**Crystals of two elements: volume per atom and density**

Below are 8 crystals of two elements with their volume per atom and density, all computed with LDA using the unnamed plane-wave code.

```
crystal           volume per atom (Å³)  density (g/cm³)
CdAg (CsCl type)                  17.4            10.51
WS2 (P4/mmm)                      17.2             7.96
Hf3Si2 (P4/mbm)                   17.1            11.49
CdPd (P4/mmm)                     15.9            11.41
LiGa (Fd-3m)                      13.9             4.59
WSi2 (P6_222)                     13.1            10.14
CO2 (Cmce)                        12.4             1.97
AlN (P1)                          10.2             3.33
```

Of all entries, CdAg reaches the largest volume per atom, 17.4 Å³, while AlN has the smallest volume per atom, 10.2 Å³. On the whole, the volume per atom is larger for crystals whose density is higher. Not every pair fits. Although the density of Hf3Si2 is higher than that of CdAg (11.49 g/cm³, 10.51 g/cm³), its volume per atom, 17.1 Å³, is smaller than the 17.4 Å³ of CdAg. The density follows from two quantities: mean atomic mass (u) over volume per atom (Å³), times 1.6605 for g/cm³.